Crystals of space group P4/nmm: maximum zone-centre phonon frequency without LO shift, formation energy, lattice parameter a and minimum optical phonon frequency

VASP 6.6.1 calculations at the rev-vdW-DF2 level provide the maximum zone-centre phonon frequency without LO shift, formation energy, lattice parameter a and minimum optical phonon frequency listed here for 9 crystals of space group P4/nmm.

| crystal | max. phonon at Γ, no LO shift (cm⁻¹) | formation energy (eV/atom) | a (Å) | min. optical phonon at Γ (cm⁻¹) |
|---|---|---|---|---|
| MgPbO2 | 637 | -1.87 | 3.9974 | -92.8 |
| NaAuSe | 202 | -0.29 | 4.7043 | -58.3 |
| GeSnS2 | 242 | -0.31 | 4.7583 | -57.0 |
| GeSnO2 | 523 | -1.33 | 3.7296 | 31.5 |
| CsLiSe | 345 | -1.26 | 4.6588 | 57.3 |
| SnS | 196 | -0.46 | 4.8940 | 62.9 |
| SnO | 444 | -1.45 | 3.8457 | 111.2 |
| MgAlSi | 349 | -0.03 | 3.9846 | 120.8 |
| NiO | 607 | -0.64 | 3.7194 | 170.1 |

Formation energy ranges from -1.87 eV/atom for MgPbO2 to -0.03 eV/atom for MgAlSi. In most cases, the crystals whose formation energy is higher have a lower maximum zone-centre phonon frequency without LO shift. Not every pair follows this. For MgAlSi, the formation energy is higher than for SnS (-0.03 eV/atom against -0.46 eV/atom), but the maximum zone-centre phonon frequency without LO shift is higher (349 cm⁻¹ against 196 cm⁻¹). Averaged over the 4 crystals that contain oxygen, the formation energy is -1.32 eV/atom. For the rest it is -0.47 eV/atom. For the phonon frequencies tabulated here, a negative sign marks an imaginary mode, and an imaginary mode shows that the structure is not stable in its present form.